# Calculated maximum shift of a host atom and maximum atomic spin moment for hydrogen interstitials

For this table we calculated the maximum shift of a host atom and maximum atomic spin moment of 6 hydrogen interstitials, using PBEsol as implemented in VASP.

| crystal | crystal structure | defect | max. shift of a host atom (Å) | max. spin moment of an atom (μB) |
|---|---|---|---|---|
| SrTiO3 | cubic perovskite | H interstitial, cell of 41 atoms | 0.2 | 0.30 |
| CrHO2 | Cm | H interstitial, cell of 33 atoms | 0.5 | 3.19 |
| MgZnSe2 | P3m1 | H interstitial, cell of 37 atoms | 0.1 | 0.23 |
| MgS | wurtzite | H interstitial, cell of 37 atoms | 0.1 | 0.27 |
| C | P6_3/mmc | H interstitial, cell of 49 atoms | 0.4 | 0.30 |
| MgTe | wurtzite | H interstitial, cell of 37 atoms | 0.2 | 0.23 |

- As a rule of thumb for this set, the larger the maximum atomic spin moment, the larger the maximum shift of a host atom, with some exceptions.
- One exception is the H interstitial in MgS. Its maximum atomic spin moment is larger than that of the H interstitial in MgTe (0.27 μB against 0.23 μB), yet its maximum shift of a host atom is smaller (0.1 Å against 0.2 Å).
- Grouping the rows helps here: the crystals that contain magnesium, 3 in all, have a mean maximum shift of a host atom of 0.1 Å, and the others have a mean of 0.4 Å.